# Table: volume per atom, formation energy, minimum optical phonon frequency and maximum zone-centre phonon frequency without LO shift for crystals of space group P6_3mc

We look at 6 crystals of space group P6_3mc in this table. The columns hold the volume per atom, formation energy, minimum optical phonon frequency and maximum zone-centre phonon frequency without LO shift. Every value was calculated with GPAW using r2SCAN.

```
crystal  volume per atom (Å³)  formation energy (eV/atom)  min. optical phonon at Γ (cm⁻¹)  max. phonon at Γ, no LO shift (cm⁻¹)
Ge3C                     17.2                      0.5679                            56.40                                 641.3
SiGe                     21.4                      0.0238                            56.07                                 490.2
SiGe3                    22.1                      0.0222                            55.44                                 402.3
ZnHgS2                   22.6                     -0.5889                            26.38                                 336.7
Cd2SeS                   27.0                     -0.7811                            26.82                                 289.7
ZnTe                     28.3                     -0.5710                            35.51                                 195.4
```

Here the relation is complete but inverted. The order by maximum zone-centre phonon frequency without LO shift is the order by volume per atom read backwards, crystal for crystal. Look at the 3 crystals that contain germanium. On average their volume per atom is 20.2 Å³. For all the others it is 26.0 Å³.